For 6 films with (101) faces that contain oxygen, the density of states near the Fermi level, surface energy and band gap were calculated with PBEsol using Quantum ESPRESSO 7.5. The results are given in the table below.

| crystal | crystal structure | film | DOS within 0.2 eV of the Fermi level (states/eV per atom) | surface energy (J/m²) | band gap (eV) |
|---|---|---|---|---|---|
| La2BiO2(101) | I4/mmm | 11.6 Å | 0.127 | 0.789 | 0.0 |
| AgO(101) | P4_2/mmc | 5.6 Å | 0.428 | 0.492 | 0.0 |
| HfWO4(101) | P4/mmm | 11.4 Å | 0.585 | 1.048 | 0.0 |
| CuO(101) | P4_2/mmc | 7.6 Å | 0.692 | 0.744 | 0.0 |
| HfTaO4(101) | P4/mmm | 5.8 Å | 0.708 | 1.091 | 0.0 |
| FeO(101) | P4_2/mmc | 9.7 Å | 0.754 | 0.599 | 0.0 |

Of the crystals in the table, HfTaO4(101) had the highest surface energy (1.091 J/m²) and AgO(101) the lowest surface energy (0.492 J/m²). In this set of crystals, the density of states near the Fermi level varied without any apparent dependence on the surface energy.